### Debye temperature and mean nearest-neighbour distance of crystals of three elements: calculated values

The following table covers 10 crystals of three elements. The Debye temperature and mean nearest-neighbour distance given there were calculated in SevenNet with SevenNet-0. The mean atomic mass in the table is not a result of the calculations. It follows directly from the formula.

<table>
<tr><th>crystal</th><th>structure</th><th>elastic Debye temperature (K)</th><th>mean nearest-neighbour distance (Å)</th><th>mean atomic mass (u)</th></tr>
<tr><td>Hg5Te3Se2</td><td>Cm</td><td>107.65</td><td>2.78</td><td>154</td></tr>
<tr><td>CoSiGe</td><td>P4/nmm</td><td>255.40</td><td>2.37</td><td>53</td></tr>
<tr><td>LaScAl4</td><td>F-43m</td><td>303.45</td><td>2.94</td><td>49</td></tr>
<tr><td>KYF4</td><td>R-3m</td><td>361.97</td><td>2.32</td><td>34</td></tr>
<tr><td>ZrNiSi2</td><td>Pmn2_1</td><td>377.88</td><td>2.49</td><td>52</td></tr>
<tr><td>Co6WMo</td><td>P4/mmm</td><td>401.83</td><td>2.54</td><td>79</td></tr>
<tr><td>Nb3RuO8</td><td>R-3</td><td>481.10</td><td>2.05</td><td>42</td></tr>
<tr><td>Zr2Nb3N5</td><td>C2/m</td><td>481.25</td><td>2.22</td><td>53</td></tr>
<tr><td>MgSb2O6</td><td>P-42_1m</td><td>526.05</td><td>1.96</td><td>40</td></tr>
<tr><td>Ti4NbN5</td><td>Immm</td><td>701.63</td><td>2.12</td><td>35</td></tr>
</table>

The highest Debye temperature belongs to Ti4NbN5 (701.63 K), and the lowest Debye temperature to Hg5Te3Se2 (107.65 K). Crystals with a larger mean nearest-neighbour distance tend, on the whole, to have a lower Debye temperature. This does not hold for Co6WMo and CoSiGe. The mean nearest-neighbour distance of Co6WMo is larger, at 2.54 Å against 2.37 Å, but its Debye temperature is higher, at 401.83 K against 255.40 K.